### Minimum direct gap and ionisation energy for a set of films that contain oxygen

Calculations with vdW-DF in SIESTA gave the minimum direct gap and ionisation energy of 9 films that contain oxygen, which are listed in the table. The structures used here had first been relaxed with PBE.

<table>
<tr><th>crystal</th><th>crystal structure</th><th>film</th><th>minimum direct gap (eV)</th><th>ionisation energy (eV)</th></tr>
<tr><td>Al2O3(0001)</td><td>R-3c</td><td>6.6 Å</td><td>5.07</td><td>7.17</td></tr>
<tr><td>LiTaO3(11-20)</td><td>R3c</td><td>10.4 Å</td><td>3.42</td><td>6.74</td></tr>
<tr><td>BiVO4(110)</td><td>I4_1/amd</td><td>5.2 Å</td><td>3.16</td><td>7.64</td></tr>
<tr><td>AlGaO3(100)</td><td>C2/m</td><td>17.7 Å</td><td>3.10</td><td>7.03</td></tr>
<tr><td>PbSbAsO6(11-20)</td><td>P312</td><td>5.2 Å</td><td>2.88</td><td>6.69</td></tr>
<tr><td>V2Cd2O7(110)</td><td>C2/m</td><td>16.6 Å</td><td>2.66</td><td>7.17</td></tr>
<tr><td>Ba2CaMoO6(110)</td><td>Fm-3m</td><td>6.0 Å</td><td>2.61</td><td>4.60</td></tr>
<tr><td>MgGeO3(001)</td><td>C2/c</td><td>7.7 Å</td><td>1.65</td><td>6.36</td></tr>
<tr><td>TiO2(001)</td><td>rutile</td><td>7.4 Å</td><td>1.57</td><td>5.54</td></tr>
</table>

At the two ends of the range of ionisation energy stood BiVO4(110) with 7.64 eV and Ba2CaMoO6(110) with 4.60 eV. In most pairs of crystals, the one with the larger minimum direct gap also had the higher ionisation energy. An example that did not follow was LiTaO3(11-20) against V2Cd2O7(110). The minimum direct gap was 3.42 eV for LiTaO3(11-20) and 2.66 eV for V2Cd2O7(110), yet the ionisation energy of LiTaO3(11-20) (6.74 eV) was lower than that of V2Cd2O7(110) (7.17 eV).